Crystals of space group P4/mmm: volume per atom and effective electron mass

For 10 crystals of space group P4/mmm, the volume per atom and effective electron mass were calculated with PW91 in SIESTA and collected in the table below. Mean atomic masses were taken from the formulas, not from the calculations.

| crystal | mean atomic mass (u) | volume per atom (Å³) | electron mass (mₑ) |
|---|---|---|---|
| MgZrAl2O6 | 26.55 | 9.78 | 0.69 |
| CaZrAl2O6 | 28.13 | 10.02 | 0.62 |
| SrZrAl2O6 | 32.88 | 10.31 | 0.62 |
| BaZrAl2O6 | 37.85 | 10.78 | 0.62 |
| SrCaZr2O6 | 40.61 | 14.34 | 0.50 |
| ZrAl2PbO6 | 44.84 | 10.49 | 0.71 |
| SrCaSn2O6 | 46.11 | 13.91 | 0.15 |
| Sr2TaAlO6 | 47.92 | 12.41 | 0.42 |
| Sr2ScTaO6 | 49.71 | 13.61 | 0.44 |
| Ba2ScTaO6 | 59.66 | 14.26 | 0.59 |

The effective electron mass ranged from 0.15 mₑ for SrCaSn2O6 to 0.71 mₑ for ZrAl2PbO6. In most pairs of crystals, the one with the larger volume per atom had the smaller effective electron mass.

Not every pair followed it. Ba2ScTaO6 had a larger volume per atom than Sr2TaAlO6 (14.26 Å³ against 12.41 Å³), but an effective electron mass of 0.59 mₑ, which was larger than the 0.42 mₑ of Sr2TaAlO6. SrCaZr2O6 compared with SrCaSn2O6 is an exception too. Although the volume per atom of SrCaZr2O6 is larger (14.34 Å³ against 13.91 Å³), its effective electron mass is larger: 0.50 mₑ against 0.15 mₑ. The 6 crystals that contain zirconium averaged 0.63 mₑ in effective electron mass, while all other crystals averaged 0.40 mₑ. Whether every crystal in this data set can be made was not shown by these calculations. Some are known only on paper.